# Point defects in crystals that contain germanium, defect formation energy and gap between filled and empty levels

I calculated the defect formation energy and gap between filled and empty levels of 8 point defects in crystals that contain germanium with PBEsol, using VASP 6.6.1, and collected the results in the table below.

| crystal | crystal structure | defect | defect formation energy (eV) | gap between filled and empty levels (eV) |
|---|---|---|---|---|
| ScGeBiTe4 | – | Bi-on-Sc antisite, sheet, cell of 28 atoms | 2.274 | 0.941 |
| TiPtGe | I-4m2 | Ti-on-Ge antisite, +0.8% biaxial strain in the (001) plane, cell of 24 atoms | 2.040 | 0.510 |
| Si4Ge5Sn | Imm2 | Si-on-Ge antisite (site 2 of 5), cell of 30 atoms | 0.048 | 0.073 |
| SiGe2Sn | I-42d | Ge-on-Sn antisite, −3% biaxial strain in the (001) plane, cell of 32 atoms | -0.078 | 0.052 |
| Si9Ge | R3m | Si vacancy (site 8 of 9), cell of 29 atoms | 2.765 | 0.000 |
| Ge2SiN4 | Cc | Si vacancy, cell of 27 atoms | 10.406 | 0.000 |
| SiGe5 | Imm2 | Ge vacancy (next to 3 Ge and 1 Si), cell of 29 atoms | 2.797 | 0.000 |
| Mg4Si2GeSnN8 | P1 | Mg vacancy (site 2 of 4), cell of 31 atoms | 6.732 | 0.000 |

I see a tendency for crystals with a higher defect formation energy to have a smaller gap between filled and empty levels, with some exceptions. This does not hold for the Bi-on-Sc antisite in ScGeBiTe4 and the Ge-on-Sn antisite in SiGe2Sn: the Bi-on-Sc antisite in ScGeBiTe4 has the higher defect formation energy of the two, 2.274 eV against -0.078 eV, and still the larger gap between filled and empty levels, 0.941 eV against 0.052 eV. Defect energies in this data set refer to neutral defects, with atoms exchanged with the pure elements.